What follows are calculated defect formation energy, maximum shift of a host atom and outward shift of the neighbours for 8 point defects in crystals that contain arsenic. I did the calculations in MACE at the MACE-MPA-0+D3(BJ) level.

| crystal | crystal structure | defect | defect formation energy (eV) | max. shift of a host atom (Å) | mean outward shift of neighbours (Å) |
|---|---|---|---|---|---|
| GaAlAs2 | P-4m2 | Ga-on-As antisite, cell of 32 atoms | 1.8 | 0.041 | 0.03 |
| In4AsPN2 | I-42m | P-on-As antisite, cell of 32 atoms | −0.1 | 0.075 | −0.07 |
| Al5AsP4 | R3m | P-on-Al antisite (site 2 of 5), cell of 70 atoms | 2.0 | 0.093 | −0.07 |
| GaIn3As3P | R3m | As-on-Ga antisite, cell of 32 atoms | 1.5 | 0.162 | 0.05 |
| B6As | R-3m | As-on-B antisite (next to 6 B), cell of 56 atoms | 1.9 | 0.237 | 0.16 |
| Al5GaAs2P4 | P3m1 | P vacancy (site 4 of 4), cell of 35 atoms | 3.6 | 0.453 | −0.32 |
| AlGa2In3As6 | Cm | Ga vacancy (site 2 of 2), cell of 35 atoms | 2.6 | 0.491 | −0.28 |
| Al4SbAs2P | Pmm2 | Sb vacancy, cell of 31 atoms | 2.6 | 0.654 | −0.49 |

The outward shift of the neighbours ranges from −0.49 Å for the Sb vacancy in Al4SbAs2P up to 0.16 Å for the As-on-B antisite in B6As. There is a loose tendency for crystals with a larger outward shift of the neighbours to have a lower defect formation energy. One case that goes against this is the As-on-B antisite in B6As and the P-on-As antisite in In4AsPN2: the As-on-B antisite in B6As has the larger outward shift of the neighbours of the two (0.16 Å against −0.07 Å), yet its defect formation energy of 1.9 eV is higher than the −0.1 eV of the P-on-As antisite in In4AsPN2. For the defect energies, atoms are exchanged with the pure elements, and the defects carry no charge.